# Calculated longitudinal speed of sound, elastic constant C33, density and transverse speed of sound for crystals that contain silver

This entry collects the longitudinal speed of sound, elastic constant C33, density and transverse speed of sound of 8 crystals that contain silver. All values come from PET-MAD-S 1.6+D3(BJ) calculations run in UPET 0.3.1.

```
crystal	structure	longitudinal speed of sound (km/s)	C33 (GPa)	density (g/cm³)	transverse speed of sound (km/s)
CdAg2SnTe4	I-42m	3.081	51	6.0	1.29
AgInTe2	I-42d	3.081	49	5.9	1.31
GaInAg2Te4	I-4	3.251	53	6.0	1.50
NaAgSe	P4/nmm	3.361	63	5.1	1.58
GaAgSe2	I-42d	3.673	62	5.7	1.68
YAgS2	P3m1	4.336	99	4.7	1.90
AgBiF4	R-3m	3.869	83	7.1	1.91
AlGaAg2S4	I-4	4.582	73	4.4	2.11
```

No crystal here exceeds AlGaAg2S4 in transverse speed of sound, and none falls below CdAg2SnTe4, whose value of 1.29 km/s compares with 2.11 km/s for AlGaAg2S4. The longitudinal speed of sound and the transverse speed of sound move largely in step, and a higher transverse speed of sound is found mostly among the crystals whose longitudinal speed of sound is higher. Not every pair follows it, however. For YAgS2 the longitudinal speed of sound is 4.336 km/s and for AgBiF4 it is 3.869 km/s, so YAgS2 has the higher longitudinal speed of sound, but its transverse speed of sound of 1.90 km/s is lower than the 1.91 km/s found for AgBiF4. The 3 crystals that contain tellurium have a mean transverse speed of sound of 1.37 km/s, while the remaining ones average 1.84 km/s.